**Densities of states near the Fermi level of crystals that contain arsenic**

The table lists the densities of states near the Fermi level of 9 crystals that contain arsenic. The values were calculated with PBE in Quantum ESPRESSO 7.5. The geometries come from an earlier relaxation with LDA. The mean atomic mass comes from the formula alone, not from the calculations.

```
crystal            mean atomic mass (u)  DOS within 0.2 eV of the Fermi level (states/eV per atom)
VCo2MoAs4 (P-6m2)                  70.6                                                        0.5
GaBSbAs (R3m)                      69.3                                                        0.3
RuAsO3 (R3m)                       44.8                                                        0.6
In4As3N (Pmm2)                     87.3                                                        0.0
AlIn2AsP2 (P-3m1)                  65.6                                                        0.4
Nb2AsP (Imm2)                      72.9                                                        0.2
NiAs2 (Pnnm)                       69.5                                                        0.4
GaIn2AsP2 (P-3m1)                  72.7                                                        0.5
WAs (I4_1md)                      129.4                                                        0.6
```

These crystals show no clear trend in the mean atomic mass with the density of states near the Fermi level.